The table below lists the mean nearest-neighbour distance and work function of 9 single layers. I calculated all values with PBEsol in SIESTA.

```
crystal	mean nearest-neighbour distance (Å)	work function (eV)
Ta3SeS5	2.476	5.84
MoSnS4	2.449	5.96
TaWMo2Se8	2.556	5.47
GeSnTe4	2.868	5.06
AlPd4RuI2	2.699	4.52
ReWMo2S8	2.397	4.01
ZrTiSe4	2.593	5.37
CdNiO2	2.075	4.27
HfMoS4	2.444	6.22
```

The largest work function in the table belongs to HfMoS4, at 6.22 eV, and the smallest to ReWMo2S8, at 4.01 eV. There is no obvious pattern connecting the mean nearest-neighbour distance with the work function in this set.